The distance to the site's neighbours and change in volume per atom in this table belong to 10 point defects in crystals that contain oxygen and result from calculations with PET-OMat-S in UPET 0.3.1.

| crystal | crystal structure | defect | mean distance to neighbours (Å) | change in volume (%) |
|---|---|---|---|---|
| Li4TiO4 | Cmcm | Sc-doped, cell of 36 atoms | 1.993 | 2.30 |
| ScIn3O6 | R3 | Ca-doped, cell of 40 atoms | 2.324 | 1.77 |
| CaTiGeO5 | C2/c | S-doped, cell of 32 atoms | 2.127 | 4.20 |
| ScGaO3 | R3c | 8.33% N | 2.135 | 1.52 |
| AlCuO2 | P6_3/mmc | 12.5% Pb | 2.200 | 7.67 |
| BaBiO3 | C2/m | 12.5% Pb | 2.253 | -0.60 |
| Rb2Hf2O5 | P4/mmm | Sr-doped, cell of 36 atoms | 3.184 | 0.02 |
| La2Si3N4O3 | P-42_1m | 16.7% B | 1.616 | -2.47 |
| MgZnO2 | P3m1 | 11.1% Al | 1.814 | -0.18 |
| La5YO9 | P3m1 | Ba-doped, cell of 45 atoms | 2.594 | 1.74 |

Of all entries, Sr-doped Rb2Hf2O5 shows the largest distance to the site's neighbours (3.184 Å) and La2Si3N4O3 with 16.7% B the smallest (1.616 Å). If you sort by change in volume per atom, the distances to the site's neighbours come out with no clear pattern.